The table below gives the formation energy, refractive index and static permittivity for 6 crystals that contain caesium, all of them calculated with PBE in Quantum ESPRESSO.

\begin{tabular}{lrrrr}
\hline
crystal & structure & formation energy (eV/atom) & long-wavelength refractive index & static relative permittivity \\
\hline
CsK3Br4 & Im-3m & -1.769 & 1.69 & 15.51 \\
Cs2ScAgCl6 & Fm-3m & -1.839 & 1.83 & 11.76 \\
Cs2Na2TeS & P4mm & -1.033 & 2.03 & 10.77 \\
Cs2HfF6 & P-3m1 & -3.482 & 1.49 & 9.62 \\
Cs4PbBr6 & R-3c & -1.690 & 1.73 & 9.11 \\
CsSrCl3 & Cmcm & -2.359 & 1.61 & 6.67 \\
\hline
\end{tabular}

The calculated formation energy is lowest for Cs2HfF6, with -3.482 eV/atom, and highest for Cs2Na2TeS, with -1.033 eV/atom. I observe a general tendency for the formation energy to be higher in crystals whose refractive index is higher, with some exceptions. I find a departure from this tendency in Cs2ScAgCl6 and CsK3Br4. The refractive index is 1.83 for Cs2ScAgCl6 and 1.69 for CsK3Br4, so it is higher for Cs2ScAgCl6, yet the formation energy of Cs2ScAgCl6, -1.839 eV/atom, is lower than the -1.769 eV/atom of CsK3Br4.